For 7 crystals of space group C2, the band gaps were calculated with PBEsol using GPAW with local orbitals. The results are collected in the following table. The crystal structures used in these calculations had previously been relaxed with HSE06. The mean atomic mass listed in the table is not a result of the calculations but follows directly from the chemical formula.

```
crystal        band gap (eV)  mean atomic mass (u)
Cd2CuAg3I8             1.248                   116
Cd2Cu3AgI8             1.010                   110
Al2Ag2TeSe3            1.062                    79
CdAg2SiSe2S2           0.535                    72
BeAg2SiS4              1.317                    48
Zn2Cu4GeSnSe8          0.000                    76
MgBe3Ge4P8             0.990                    37
```

Sorting the crystals by mean atomic mass does not bring out any consistent trend in the band gap. At the two ends of the range in band gap are Zn2Cu4GeSnSe8, with 0.000 eV, and BeAg2SiS4, with 1.317 eV.